Computed volume per atom, Young's modulus and elastic constant C11 of crystals of three elements

The volume per atom, Young's modulus and elastic constant C11 of 10 crystals of three elements were calculated with PET-OMat-S in UPET and are gathered in the table that follows. No calculation lies behind the mean atomic mass, which is determined by the composition given in the formula.

| crystal | mean atomic mass (u) | volume per atom (Å³) | Young's modulus (GPa) | C11 (GPa) |
|---|---|---|---|---|
| Si7GeC8 (R3m) | 22.8 | 10.688 | 411.43 | 458 |
| HfTiN2 (P-3m1) | 63.6 | 11.151 | 316.25 | 393 |
| Co2Ni2Pt (R-3m) | 86.1 | 12.097 | 258.31 | 368 |
| Ta2Nb2C3 (I4/mmm) | 83.4 | 12.674 | 366.88 | 542 |
| CoNiSi (half-Heusler) | 48.6 | 12.827 | 56.32 | 181 |
| PrRh3C2 (P6/mmm) | 78.9 | 13.204 | 231.15 | 332 |
| Lu2MgC2 (P-3m1) | 79.7 | 15.336 | 122.08 | 182 |
| PdRuSi4 (P4/mmm) | 53.3 | 15.653 | 51.16 | 178 |
| ZnNiGe2 (P-3m1) | 67.3 | 16.261 | 84.33 | 128 |
| Si11GeC2 (R3m) | 29.0 | 17.585 | 143.90 | 159 |

Crystals with a higher elastic constant C11 tend to have a smaller volume per atom, though the trend is not strict. Compare Ta2Nb2C3 with HfTiN2. The former has the higher elastic constant C11, 542 GPa against 393 GPa, but its volume per atom is larger, 12.674 Å³ against 11.151 Å³.